This table records the calculated elastic constant C44, Poisson's ratio, volume per atom and Debye temperature for 6 crystals of three elements. All calculations were done with MACE-MPA-0 in MACE.

| crystal | structure | C44 (GPa) | Poisson's ratio | volume per atom (Å³) | elastic Debye temperature (K) |
|---|---|---|---|---|---|
| MgSc2O4 | R3m | 61 | 0.323 | 12.5 | 569.7 |
| LuBiO3 | P3m1 | 54 | 0.430 | 14.1 | 202.1 |
| Hf2VCo | P4/mmm | 53 | 0.298 | 16.8 | 287.2 |
| Na6BiAs | P4/mmm | 22 | 0.302 | 25.6 | 188.7 |
| GaIn4Sb5 | I-4m2 | 27 | 0.308 | 34.8 | 188.7 |
| CsNa2Bi | Heusler | 9 | 0.288 | 35.4 | 151.0 |

On the whole, the volume per atom was smaller where the elastic constant C44 was higher, although the tendency was not strict. GaIn4Sb5 did not follow this tendency. Its elastic constant C44 was higher than that of Na6BiAs (27 GPa against 22 GPa), yet its volume per atom was larger, at 34.8 Å³ against 25.6 Å³. The highest elastic constant C44 in the table was found for MgSc2O4 (61 GPa), the lowest elastic constant C44 for CsNa2Bi (9 GPa). A mean elastic constant C44 of 28 GPa was found for the 3 crystals that contain bismuth, and one of 47 GPa for all others.